## A table of electron mean free path at 300 K, mean nearest-neighbour distance and basal-plane phonon-limited resistivity at 300 K for crystals that contain zirconium

Here we look at 10 crystals that contain zirconium. Their electron mean free path at 300 K, mean nearest-neighbour distance and basal-plane phonon-limited resistivity at 300 K were calculated with r2SCAN, using the unnamed code, and are given in the table. We did not need any calculation for the mean atomic mass, because it comes straight from the formula.

| crystal | structure | electron mean free path at 300 K (nm) | mean nearest-neighbour distance (Å) | basal-plane phonon-limited resistivity at 300 K (μΩ cm) | mean atomic mass (u) |
|---|---|---|---|---|---|
| ZrAu | P4/nmm | 9.0 | 2.8735 | 14.0 | 144 |
| ZrHf2WN4 | P3m1 | 5.6 | 2.2030 | 61.4 | 86 |
| ZrHf2TaN4 | P3m1 | 4.6 | 2.2332 | 112.5 | 86 |
| ZrTaC2 | P-6m2 | 1.9 | 2.2652 | 70.0 | 74 |
| ZrHfC2 | P-6m2 | 14.9 | 2.3286 | 18.5 | 73 |
| ZrRu2Si2 | I4/mmm | 6.6 | 2.4919 | 27.0 | 70 |
| Zr3C2 | R-3m | 10.0 | 2.2901 | 18.3 | 60 |
| ZrNi2Si2 | I4/mmm | 8.5 | 2.3808 | 16.0 | 53 |
| ZrNb2C3 | P-3m1 | 4.3 | 2.2647 | 29.0 | 52 |
| ZrNb2VN4 | P3m1 | 7.8 | 2.1692 | 28.9 | 48 |

The basal-plane phonon-limited resistivity at 300 K ranges from 14.0 μΩ cm for ZrAu up to 112.5 μΩ cm for ZrHf2TaN4. Most of the time, the crystals whose basal-plane phonon-limited resistivity at 300 K is higher are the ones whose electron mean free path at 300 K is shorter. ZrHfC2 and ZrAu depart from this pattern. The basal-plane phonon-limited resistivity at 300 K is higher for ZrHfC2 (18.5 μΩ cm) than for ZrAu (14.0 μΩ cm), yet the electron mean free path at 300 K of ZrHfC2, at 14.9 nm, is longer than the 9.0 nm found for ZrAu. For the 3 crystals in the table that contain nitrogen, the mean basal-plane phonon-limited resistivity at 300 K comes to 67.6 μΩ cm. For all the others it is 27.5 μΩ cm. One limitation is that calculations like this say nothing about whether each crystal can be made. Some are so far only on paper.